# Mean nearest-neighbour distance and surface energy of films that contain oxygen

Calculations with PET-OMAD-S in UPET give the mean nearest-neighbour distance and surface energy shown here. The set holds 13 films that contain oxygen.

| crystal | crystal structure | film | mean nearest-neighbour distance (Å) | surface energy (J/m²) |
|---|---|---|---|---|
| Cu2O(111) | Pn-3m | 4.9 Å | 1.822 | 0.86 |
| HfO2(001) | Pbca | 5.1 Å | 2.000 | 1.63 |
| SnSiO4(110) | I4_1/amd | 11.6 Å | 1.722 | 1.19 |
| AlPO4(100) | I-4 | 7.6 Å | 1.585 | 1.08 |
| MgZnO2(11-20) | P3m1 | 9.8 Å | 1.928 | 1.25 |
| V2O5(100) | Pmmn | 3.5 Å | 1.669 | 0.45 |
| Ta2O5(010) | Cmmm | 13.1 Å | 1.929 | 0.76 |
| LiTaO3(11-20) | R3c | 5.1 Å | 1.865 | 1.14 |
| CoPtO2(11-20) | R-3m | 7.0 Å | 1.879 | 1.90 |
| TiO2(010) | Pbca | 4.6 Å | 1.818 | 0.76 |
| BaSrO2(110) | P4/mmm | 5.4 Å | 2.435 | 0.37 |
| Li2SiO3(110) | Cmc2_1 | 9.2 Å | 1.692 | 1.58 |
| Li2O(001) | Pnma | 8.7 Å | 1.884 | 0.64 |

- At the top of the range is BaSrO2(110), with the largest mean nearest-neighbour distance: 2.435 Å. At the bottom is AlPO4(100), with 1.585 Å.
- No clear link between mean nearest-neighbour distance and surface energy appears here.
- Compare V2O5(100) with Li2SiO3(110). Their mean nearest-neighbour distance values, 1.669 Å and 1.692 Å, nearly match. Their surface energy values, 0.45 J/m² and 1.58 J/m², clearly do not.